**Calculated formation energy, minimum direct gap and mean nearest-neighbour distance for crystals of space group Fm-3m**

I ran 16 crystals of space group Fm-3m through GPAW at the PBEsol level. The table gives their formation energy, minimum direct gap and mean nearest-neighbour distance.

| crystal | formation energy (eV/atom) | minimum direct gap (eV) | mean nearest-neighbour distance (Å) |
|---|---|---|---|
| K2CuBiI6 | -0.914 | 1.08 | 3.07 |
| Cs2PtI6 | -1.051 | 0.36 | 2.98 |
| Rb2PtI6 | -0.998 | 0.23 | 2.96 |
| Cs2AgSbCl6 | -1.358 | 2.24 | 2.86 |
| K2SnBr6 | -1.337 | 1.04 | 2.86 |
| Cs2LiGaCl6 | -1.711 | 2.51 | 2.64 |
| K2NaGaCl6 | -1.648 | 2.80 | 2.63 |
| Ba3WO6 | -2.623 | 2.70 | 2.22 |
| Sr2HfSnO6 | -2.851 | 4.02 | 2.21 |
| KYSn2O6 | -1.981 | 1.74 | 2.17 |
| KNa2AlF6 | -2.974 | 5.33 | 2.11 |
| SnAsO3 | -0.991 | 0.95 | 2.07 |
| Na6Te2ClO8F | -1.605 | 2.96 | 2.07 |
| NaScTi2O6 | -2.737 | 1.20 | 2.06 |
| K2MgZnH6 | -0.190 | 0.83 | 2.05 |
| TiSnF6 | -2.962 | 2.50 | 1.94 |

KNa2AlF6 has the lowest formation energy here, -2.974 eV/atom. At the other end is K2MgZnH6, with -0.190 eV/atom. There is a rough inverse trend. A higher formation energy mostly comes with a smaller minimum direct gap.

NaScTi2O6 and Na6Te2ClO8F are a counterexample. With -1.605 eV/atom against -2.737 eV/atom, Na6Te2ClO8F has the higher formation energy. But its minimum direct gap is larger: 2.96 eV, against 1.20 eV for NaScTi2O6. For TiSnF6 the formation energy is -2.962 eV/atom, for KNa2AlF6 it is -2.974 eV/atom, so nearly the same. The minimum direct gap is 2.50 eV for TiSnF6 but 5.33 eV for KNa2AlF6. I split the table. The 3 crystals that contain fluorine average -2.514 eV/atom in formation energy. The remaining ones average -1.568 eV/atom.